Crystals that contain carbon compared by elastic constant C11, formation energy and estimated Vickers hardness

Calculations with LDA in VASP gave the elastic constant C11, formation energy and estimated Vickers hardness of the 6 crystals that contain carbon in this table.

| crystal | structure | C11 (GPa) | formation energy (eV/atom) | estimated Vickers hardness (GPa) |
|---|---|---|---|---|
| SnC | zinc blende | 220.46 | 0.78 | 13.81 |
| SiC | zinc blende | 399.84 | -0.27 | 29.00 |
| Si3SnC4 | P-43m | 342.25 | 0.08 | 22.98 |
| Si2Ge3C | I-4m2 | 191.35 | 0.39 | 10.04 |
| SiC | wurtzite | 517.39 | -0.26 | 28.65 |
| SiC | P6_3mc | 507.90 | -0.27 | 28.92 |

At 29.00 GPa, the estimated Vickers hardness of SiC (zinc blende) is the highest. At 10.04 GPa, that of Si2Ge3C is the lowest. As a tendency, the formation energy is lower where the estimated Vickers hardness is higher. The tendency does not hold for SnC against Si2Ge3C. With an estimated Vickers hardness of 13.81 GPa against 10.04 GPa, SnC still has a formation energy of 0.78 eV/atom, which is higher than the 0.39 eV/atom of Si2Ge3C.